## Crystals of space group P3m1, calculated formation energy and volume per atom

Calculated formation energy and volume per atom of 10 crystals of space group P3m1 (r2SCAN, VASP). The mean atomic mass is not calculated but follows from the formula.

| crystal | formation energy (eV/atom) | mean atomic mass (u) | volume per atom (Å³) |
|---|---|---|---|
| Cr3Re7 | 0.27 | 146 | 13.9 |
| Si3GeSn2 | 0.19 | 66 | 24.9 |
| InB2SbP2 | 0.17 | 53 | 18.3 |
| Si4Ge3Sn5 | 0.16 | 77 | 26.5 |
| Ta3Re7 | 0.14 | 185 | 15.8 |
| Al3Sb2N | -0.08 | 56 | 22.5 |
| Ta3NbP4 | -0.18 | 95 | 19.7 |
| AlB2PN2 | -0.73 | 18 | 9.6 |
| Y2Au2GeSn | -0.91 | 127 | 22.2 |
| Mg2Cd4Se3S3 | -1.03 | 69 | 26.3 |

Of all entries, Si4Ge3Sn5 has the largest volume per atom and AlB2PN2 the smallest volume per atom, at 26.5 Å³ and 9.6 Å³. Formation energy and volume per atom show no clear relation in this table. The 3 crystals that contain germanium have a mean volume per atom of 24.5 Å³, the others one of 18.0 Å³.